Table of crystals that contain gold with heat capacity at 300 K and elastic constant C44

The table lists heat capacity at 300 K and elastic constant C44 for 13 crystals that contain gold. We compute all values with PBEsol in VASP.

\begin{tabular}{lrr}
\hline
crystal & isobaric heat capacity at 300 K (J/(K·mol of atoms)) & C44 (GPa) \\
\hline
InAuO2 (P6\_3/mmc) & 20.7 & 16.4 \\
KAuF4 (I4/mcm) & 22.4 & 11.9 \\
Li2GaAu (F-43m) & 23.1 & 59.6 \\
Li2AgAu (Heusler) & 23.4 & 42.0 \\
Li2InAu (F-43m) & 23.6 & 44.4 \\
SrAuO2 (P4/mmm) & 23.8 & 25.8 \\
YAuPb (half-Heusler) & 24.8 & 41.9 \\
AuSb2 (Pa-3) & 24.9 & 23.9 \\
CaAuBi (half-Heusler) & 25.0 & 31.1 \\
CsAu3Se2 (P-3m1) & 25.1 & 11.4 \\
Zr3Au (Pm-3n) & 25.1 & 47.3 \\
KAu3Se2 (P-3m1) & 25.1 & 11.3 \\
Ta3Au (Pm-3n) & 25.4 & 45.2 \\
\hline
\end{tabular}

- We find no clear link between the heat capacity at 300 K and the elastic constant C44 for these crystals.
- Among these crystals, Li2GaAu shows the highest elastic constant C44 (59.6 GPa), while KAu3Se2 shows the lowest (11.3 GPa).
- We split the table: 3 crystals contain lithium and average 48.7 GPa for the elastic constant C44, the remaining ones 26.6 GPa.